# Table of ionisation energy and band gap for films that contain silicon

The table lists the ionisation energy and band gap of 13 films that contain silicon. All values come from calculations with WC in SIESTA 5.4.2. A separate method, PBE, supplies the relaxed crystal structures used here.

| crystal | crystal structure | film | ionisation energy (eV) | band gap (eV) |
|---|---|---|---|---|
| K2SiPbTe4(010) | C2/m | 6.3 Å | 3.2 | 0.16 |
| Si2Sn(010) | Imm2 | 12.4 Å, H-capped | 4.4 | 0.56 |
| SiGeSn2(110) | Imm2 | 12.4 Å, H-capped | 4.5 | 0.58 |
| Si2GeC(11-20) | R3m | 3.5 Å | 4.8 | 0.60 |
| SiGe5(010) | Imm2 | 12.1 Å, H-capped | 4.3 | 0.69 |
| Mg2SiSnN4(100) | I-4 | 4.7 Å | 4.3 | 0.73 |
| HfSiC2(11-20) | R3m | 9.9 Å | 3.5 | 0.75 |
| SiSe2(110) | I-42d | 8.5 Å | 6.1 | 1.88 |
| SiGe(110) | zinc blende | 4.0 Å, H-capped | 5.0 | 2.20 |
| Si3N4(0001) | P6_3/m | 5.9 Å | 6.1 | 2.20 |
| SiGeO4(100) | Cmmm | 12.3 Å | 8.0 | 2.39 |
| LaNbSi2O8(100) | I-4m2 | 6.9 Å | 7.2 | 2.41 |
| SiC(11-20) | wurtzite | 9.3 Å, H-capped | 5.1 | 2.76 |

Of all entries, SiGeO4(100) has the highest ionisation energy (8.0 eV) and K2SiPbTe4(010) the lowest ionisation energy (3.2 eV). The table shows a tendency for the band gap to be larger when the ionisation energy is higher. One exception involves SiGeSn2(110) and HfSiC2(11-20). The ionisation energy of SiGeSn2(110) (4.5 eV) exceeds that of HfSiC2(11-20) (3.5 eV), while its band gap (0.58 eV) is smaller than that of HfSiC2(11-20) (0.75 eV).